The following table holds 7 crystals of space group Im-3 together with their elastic constant C44, lattice parameter a and elastic constant C12, all calculated by me with PET-OMat-S in UPET 0.3.1.

```
crystal    C44 (GPa)   a (Å)  C12 (GPa)
IrBi3          29.94  9.8218      41.68
IrSb3          46.41  9.3957      52.19
CaRu4Sb12      31.54  9.3945      49.65
IrAs3          70.80  8.6038      63.44
IrP3          102.32  8.0750      91.12
TiGa12         12.31  7.7698      49.86
Ga12W          28.11  7.7230      37.97
```

In most cases, the crystal with the higher elastic constant C12 also has the higher elastic constant C44. The tendency does not hold for TiGa12 and IrBi3: although the elastic constant C12 of TiGa12 (49.86 GPa) is higher than that of IrBi3 (41.68 GPa), the elastic constant C44 of TiGa12 (12.31 GPa) is lower than that of IrBi3 (29.94 GPa).